Data on crystals that contain silicon: volume per atom and formation energy

For each of 9 crystals that contain silicon, the table gives the volume per atom and formation energy as calculated with MS1 in VASP.

```
crystal,volume per atom (Å³),formation energy (eV/atom)
Ta2V2Si4As3P (I4mm),14.80,-0.42
Ti2V2Si4As3P (I4mm),14.65,-0.49
SiPbP2 (I-42d),22.73,0.02
ZrCo2Si2 (I4/mmm),13.22,-0.75
Si9Sn (I-4),21.39,0.06
Be2SiSnSb4 (I-4),26.41,0.05
Si9C (I-4),17.72,0.07
Si9Ge (I-4),20.44,0.01
SiSnP2 (I-42d),21.62,0.10
```

Where the volume per atom is larger, the formation energy is generally higher too. The tendency does not hold for SiPbP2 and Si9C. Here the crystal with the larger volume per atom, SiPbP2 (22.73 Å³ against 17.72 Å³), has the lower formation energy (0.02 eV/atom against 0.07 eV/atom).

Another exception is found for Be2SiSnSb4 and SiSnP2. Of the two, Be2SiSnSb4 has the larger volume per atom, at 26.41 Å³ against 21.62 Å³, but its formation energy (0.05 eV/atom) is lower than that of SiSnP2 (0.10 eV/atom). Of the crystals listed, SiSnP2 has the highest formation energy (0.10 eV/atom) and ZrCo2Si2 the lowest formation energy (-0.75 eV/atom). Taking the 3 crystals that contain tin separately gives a mean formation energy of 0.07 eV/atom, while the remaining crystals average -0.26 eV/atom.

Calculations of this kind do not show whether all of these crystals can be made, and some of them exist only on paper.